Crystals of space group Fd-3m: lattice parameters a from calculation

We calculated the lattice parameters a of 6 crystals of space group Fd-3m using r2SCAN+D3(BJ) as implemented in GPAW. The table below collects the values. The average atomic mass came from the formula alone, not from the calculations.

```
crystal	a (Å)	mean atomic mass (u)
SnO2	8.7877	50.24
PdSe2	10.2903	88.12
SnS2	10.3490	60.94
SiO2	7.4341	20.03
GeO2	7.9574	34.88
Sb2O3	11.1102	58.30
```

The mean atomic mass and the lattice parameter a tended to go up together in this table. One exception was PdSe2 compared with Sb2O3. Its mean atomic mass was higher, at 88.12 u versus 58.30 u, but its lattice parameter a, at 10.2903 Å, was smaller than the 11.1102 Å of Sb2O3.

The lattice parameter a ranged from 7.4341 Å for SiO2 to 11.1102 Å for Sb2O3. The series SiO2 7.4341 Å, GeO2 7.9574 Å, SnO2 8.7877 Å replaced one element by the next one down its group, and the lattice parameter a rose with each step.